### Maximum zone-centre phonon frequency without LO shift, mean nearest-neighbour distance and minimum optical phonon frequency of crystals that contain yttrium, calculated values

For 19 crystals that contain yttrium, the maximum zone-centre phonon frequency without LO shift, mean nearest-neighbour distance and minimum optical phonon frequency were computed with PET-MAD-S 1.6 in UPET. The table shows them. The mean atomic mass is not an output of the calculations but is fixed by the formula.

| crystal | max. phonon at Γ, no LO shift (cm⁻¹) | mean atomic mass (u) | mean nearest-neighbour distance (Å) | min. optical phonon at Γ (cm⁻¹) |
|---|---|---|---|---|
| YAlN2 (P-4m2) | 614.24 | 35.98 | 2.0288 | 259.58 |
| YAlGa2N4 (P-42m) | 724.44 | 38.92 | 1.9758 | 179.28 |
| YSc5N6 (Cmmm) | 592.16 | 33.14 | 2.2240 | 175.04 |
| YSc5N6 (C2/m) | 651.80 | 33.14 | 2.2143 | 171.97 |
| YNbCu2Si4 (P4mm) | 357.02 | 52.66 | 2.5220 | 130.14 |
| YScInN3 (I4mm) | 586.82 | 48.45 | 2.2570 | 120.44 |
| NaYF4 (R-3m) | 457.48 | 31.31 | 2.2573 | 113.27 |
| Y3Sc2AlN6 (Cm) | 649.99 | 38.97 | 2.2245 | 111.80 |
| YSc2Al2N5 (R-3m) | 736.66 | 30.28 | 2.1732 | 104.31 |
| Y3ScGa2N6 (Cm) | 725.57 | 44.60 | 2.0637 | 101.57 |
| LaYP2 (P4/mmm) | 255.79 | 72.44 | 2.9377 | 100.87 |
| Y2GaIn3N6 (Cm) | 618.77 | 56.34 | 2.1086 | 74.15 |
| Lu2Y (R-3m) | 108.74 | 146.28 | 3.4214 | 45.67 |
| LaYGa4Pt4 (P4mm) | 240.00 | 128.70 | 2.6446 | 37.65 |
| YInAg2H8 (I-4) | 1444.21 | 35.63 | 1.9094 | 37.53 |
| Y2ScZn8In (Pmm2) | 234.71 | 71.72 | 2.6782 | 10.93 |
| LiY6In (P-6m2) | 294.21 | 81.90 | 3.3868 | -34.61 |
| YAlIn2N4 (I-4m2) | 579.16 | 50.19 | 2.1678 | -254.11 |
| YSc3BN5 (R3m) | 664.03 | 30.46 | 2.1885 | -549.43 |

Of the crystals in the table, YInAg2H8 has the highest maximum zone-centre phonon frequency without LO shift, 1444.21 cm⁻¹, and Lu2Y the lowest maximum zone-centre phonon frequency without LO shift, 108.74 cm⁻¹. There is a tendency for the maximum zone-centre phonon frequency without LO shift to be lower in crystals whose mean nearest-neighbour distance is larger. An exception is Y3Sc2AlN6: its mean nearest-neighbour distance is larger than that of YAlIn2N4 (2.2245 Å against 2.1678 Å), yet its maximum zone-centre phonon frequency without LO shift is higher (649.99 cm⁻¹ against 579.16 cm⁻¹). In the phonon table, negative frequencies stand for imaginary ones. Where one appears, the structure is not stable in this form.